# Worked example: Fermi velocity and density of states near the Fermi level of crystals of space group P-6m2 that contain copper

Consider the following 10 crystals of space group P-6m2 that contain copper. Their Fermi velocity and density of states near the Fermi level were calculated using Quantum ESPRESSO 7.5 at the PBE level, and the results are given in the table.

| crystal | mean Fermi velocity (×10⁵ m/s) | DOS within 0.2 eV of the Fermi level (states/eV per atom) |
|---|---|---|
| Al2CuAg | 8.535 | 0.3 |
| LaCuAg | 4.853 | 0.7 |
| Cu2TeSe | 6.157 | 0.6 |
| CoCu3 | 4.307 | 0.7 |
| Cu2PdSn | 7.340 | 0.5 |
| NiCu3 | 5.302 | 0.5 |
| InCu2Sb | 9.710 | 0.3 |
| Cu3Pt | 8.225 | 0.4 |
| AlCu3 | 8.532 | 0.2 |
| NiCuPt2 | 2.689 | 1.4 |

At one end of the range of densities of states near the Fermi level stands NiCuPt2, with 1.4 states/eV per atom. At the other end is AlCu3, with 0.2 states/eV per atom. The density of states near the Fermi level and the Fermi velocity broadly move in opposite directions: the crystals with a higher density of states near the Fermi level are, for the most part, those with a lower Fermi velocity. Compare InCu2Sb with AlCu3. The density of states near the Fermi level of InCu2Sb is higher (0.3 states/eV per atom against 0.2 states/eV per atom), while its Fermi velocity is higher (9.710 ×10⁵ m/s against 8.532 ×10⁵ m/s).